### Band gap, volume per atom and density for a set of crystals that contain zinc

For 21 crystals that contain zinc, the band gap, volume per atom and density were calculated with PBEsol using VASP. The results are collected in the following table. The mean atomic mass is not a product of the calculations. It is fixed by the chemical formula.

```
crystal       structure  band gap (eV)  volume per atom (Å³)  density (g/cm³)  mean atomic mass (u)
MgZn2O3          I4/mmm            1.5                  9.63            5.836                    34
MgZnO2           Pmc2_1            2.0                 11.85            4.261                    30
Zn3CdO4            Imm2            0.2                 12.36            6.259                    47
MgZn2SnO4          P3m1            0.0                 13.26            5.289                    42
Zn2SnO3           I-4m2            0.0                 13.86            5.938                    50
ZnAlPd4          Pmn2_1            0.0                 14.09           10.177                    86
ZnPd5Se          P4/mmm            0.0                 15.25           10.520                    97
Li2Zn5Pt5          Cmm2            0.0                 16.42           11.089                   110
CaZn2SbN           Pmmm            0.0                 17.47            5.830                    61
Zn2In3CdPt2        I4mm            0.0                 17.91           11.335                   122
MnZnS2              R3m            0.2                 20.18            3.793                    46
Zn2In2Se3S       P4/mmm            0.0                 20.71            6.308                    79
ZnHg3            I4/mmm            0.0                 20.96           13.216                   167
ZnWSe4             P2/c            0.0                 21.88            7.148                    94
ZnTl               Amm2            0.0                 22.52            9.945                   135
MgZn5Se6             R3            1.4                 23.05            4.952                    69
Zn3Sb2         P4_2/nmc            0.0                 24.11            6.056                    88
Mg3ZnTe4           Cmmm            0.2                 25.30            5.323                    81
Zn2Cd2Te2SeS       P3m1            0.6                 27.20            5.509                    90
ZnTe                R3m            1.3                 27.95            5.733                    96
Zn3Hg3Te5O         P3m1            0.0                 28.43            7.067                   121
```

A higher mean atomic mass generally goes together with a higher density in this table. The tendency does not hold for MgZn5Se6 and MgZn2O3. Although the mean atomic mass of MgZn5Se6 is higher (69 u, compared with 34 u), its density of 4.952 g/cm³ is lower than the 5.836 g/cm³ of MgZn2O3. The lower density of MgZn5Se6 despite its heavier atoms is explained by its volume per atom, which is 23.05 Å³, compared with 9.63 Å³ for MgZn2O3. The highest density in the table belongs to ZnHg3, at 13.216 g/cm³. The lowest belongs to MnZnS2, at 3.793 g/cm³. It should be recorded that these results do not show which of the crystals can actually be prepared. Some are known only from calculation.